## On the effective electron mass and band gap of crystals that contain arsenic

The table below lists the effective electron mass and band gap of 10 crystals that contain arsenic, as calculated with AM05 in VASP.

| crystal | electron mass (mₑ) | band gap (eV) |
|---|---|---|
| AlGa2InSb2AsP (Cm) | 0.04 | 0.39 |
| Al2GaSb2As (P3m1) | 0.10 | 0.41 |
| Li9Sb2As (Cmcm) | 0.28 | 0.47 |
| Li6SbAs (Amm2) | 0.28 | 0.48 |
| LiZr2AsO6 (P4/mmm) | 0.42 | 0.48 |
| Li18SbAs5 (P-62m) | 0.28 | 0.53 |
| AlGaInAs3 (C222_1) | 0.04 | 0.55 |
| CaSiAs2 (I-42d) | 0.46 | 0.72 |
| Al3InSb2AsP (Cm) | 0.27 | 0.77 |
| AlGa2As3 (Imm2) | 0.06 | 0.92 |

Within this table, the effective electron mass showed no consistent dependence on the band gap.